# Elastic constant C12, longitudinal speed of sound, minimum optical phonon frequency and elastic constant C13 of crystals that contain bismuth

I calculated the elastic constant C12, longitudinal speed of sound, minimum optical phonon frequency and elastic constant C13 of 11 crystals that contain bismuth with LDA, using SIESTA, and collect the results in the table below.

\begin{tabular}{lrrrr}
\hline
crystal & C12 (GPa) & longitudinal speed of sound (km/s) & min. optical phonon at Γ (cm⁻¹) & C13 (GPa) \\
\hline
In3BiO6 (R3) & 154.1 & 5.3 & 113.5 & 107.3 \\
LiBiO3 (R-3c) & 84.3 & 5.2 & -191.8 & 81.9 \\
NaBiO3 (R3c) & 68.8 & 5.0 & 151.8 & 72.0 \\
LiBiO3 (R3c) & 51.2 & 4.9 & 148.0 & 61.7 \\
Al2BiAs (P-4m2) & 24.7 & 4.3 & 61.2 & 43.2 \\
In2BiAs (P-4m2) & 28.4 & 3.3 & 31.8 & 38.4 \\
Mg2CdBi2 (P-3m1) & 48.8 & 2.8 & 51.1 & 32.7 \\
InCdBiTe (R3m) & 34.8 & 3.1 & 24.6 & 30.3 \\
GaInBiAs (R3m) & 36.9 & 3.6 & 35.7 & 30.2 \\
CaMg2Bi2 (P-3m1) & 29.7 & 3.6 & 61.4 & 23.4 \\
NaLi5Bi2 (P3m1) & 13.4 & 3.4 & 38.7 & 4.9 \\
\hline
\end{tabular}

- In this set, the elastic constant C13 is highest for In3BiO6 and lowest for NaLi5Bi2, at 107.3 GPa and 4.9 GPa respectively.
- As a rule, though not without exception, a crystal with a higher elastic constant C13 also has a higher elastic constant C12 here.
- An exception is Al2BiAs: its elastic constant C13 of 43.2 GPa is higher than that of GaInBiAs (30.2 GPa), but its elastic constant C12 is lower, 24.7 GPa compared with 36.9 GPa.
- A further exception is found for In2BiAs and InCdBiTe: In2BiAs has the higher elastic constant C13 (38.4 GPa against 30.3 GPa), yet its elastic constant C12 of 28.4 GPa is lower than the 34.8 GPa of InCdBiTe.
- Splitting the table, the 4 crystals that contain oxygen average 80.7 GPa in elastic constant C13, while the others average 29.0 GPa.

In the phonon table, I list imaginary frequencies as negative numbers. Any negative entry therefore indicates that the structure is not stable in this form.